### A worked example: density of states near the Fermi level and work function in films with (111) faces

Each row of the table is one of 10 films with (111) faces, and the columns give the density of states near the Fermi level and work function. These values were obtained by calculation with r2SCAN in VASP. Before these calculations, the crystal structures had been relaxed with a different method, PBE.

| crystal | crystal structure | film | DOS within 0.2 eV of the Fermi level (states/eV per atom) | work function (eV) |
|---|---|---|---|---|
| Ir2P(111) | antifluorite | 9.7 Å | 0.30 | 4.980 |
| ScPt3(111) | Cu3Au type | 4.6 Å | 1.11 | 4.805 |
| Cu(111) | fcc | 8.4 Å | 0.33 | 4.773 |
| LiPd3(111) | Cu3Au type | 4.5 Å | 1.02 | 4.745 |
| NiSi2(111) | fluorite | 12.6 Å | 0.29 | 4.690 |
| TiH2(111) | fluorite | 5.1 Å | 0.60 | 4.123 |
| Zr3Al(111) | Cu3Au type | 5.1 Å | 1.94 | 4.050 |
| LaBi3(111) | Cu3Au type | 8.7 Å | 0.50 | 3.861 |
| Cs2TaCl6(111) | Fm-3m | 18.4 Å | 1.04 | 3.200 |
| LiZn(111) | Fd-3m | 10.7 Å | 0.35 | 2.833 |

If you look for a link between density of states near the Fermi level and work function here, you will not find a clear one. For LiPd3(111), the density of states near the Fermi level is 1.02 states/eV per atom and the work function is 4.745 eV. For Cs2TaCl6(111), the density of states near the Fermi level is 1.04 states/eV per atom, close to that of LiPd3(111), but the work function is 3.200 eV. Scanning the density of states near the Fermi level column, you will find the largest value for Zr3Al(111), at 1.94 states/eV per atom, and the smallest for NiSi2(111), at 0.29 states/eV per atom.